### A table of volume per atom and density for crystals that contain hydrogen

To get a feel for how such data can be read, we start from a table of 12 crystals that contain hydrogen. Their volume per atom and density were calculated with PBE+D3(BJ) in VASP 6.6.1. The mean atomic mass in the table is not a result of the calculations. It follows directly from the chemical formula.

| crystal | structure | volume per atom (Å³) | mean atomic mass (u) | density (g/cm³) |
|---|---|---|---|---|
| TiHSe2 | P-3m1 | 15.09 | 51.70 | 5.69 |
| HBr | Cmc2_1 | 22.43 | 40.46 | 3.00 |
| CaHBr | P4/nmm | 18.97 | 40.33 | 3.53 |
| HSe | P3_121 | 14.13 | 39.99 | 4.70 |
| SnH3 | R-3c | 15.17 | 30.43 | 3.33 |
| NiH | rock salt | 6.21 | 29.85 | 7.98 |
| HClF2 | P4mm | 15.50 | 18.61 | 1.99 |
| H2CNO | P2_1/c | 8.92 | 8.81 | 1.64 |
| MgH2 | fluorite | 8.51 | 8.77 | 1.71 |
| H4C5 | P2_1/c | 9.44 | 7.12 | 1.25 |
| H4CO | P2_12_12_1 | 8.37 | 5.34 | 1.06 |
| H6C2O | P1 | 10.78 | 5.12 | 0.79 |

There is a clear trend between the mean atomic mass and the density. On the whole, the crystals with a higher mean atomic mass also show a higher density. The comparison of HBr with NiH goes against the trend. Although HBr has the higher mean atomic mass of the two, 40.46 u rather than 29.85 u, its density is lower: 3.00 g/cm³ against 7.98 g/cm³. It may seem surprising that HBr is less dense than NiH when its atoms are heavier. The reason is that its volume per atom, 22.43 Å³, is larger than that of NiH, 6.21 Å³. Because density is the mean atomic mass divided by this volume, the larger volume lowers the density. A similar mean atomic mass does not guarantee a similar density, as SnH3 and NiH show. With 30.43 u and 29.85 u, their mean atomic mass hardly differs, but the density is 3.33 g/cm³ and 7.98 g/cm³ respectively. Among the crystals listed, 4 contain carbon. Their density averages 1.19 g/cm³, compared with 3.99 g/cm³ for the others.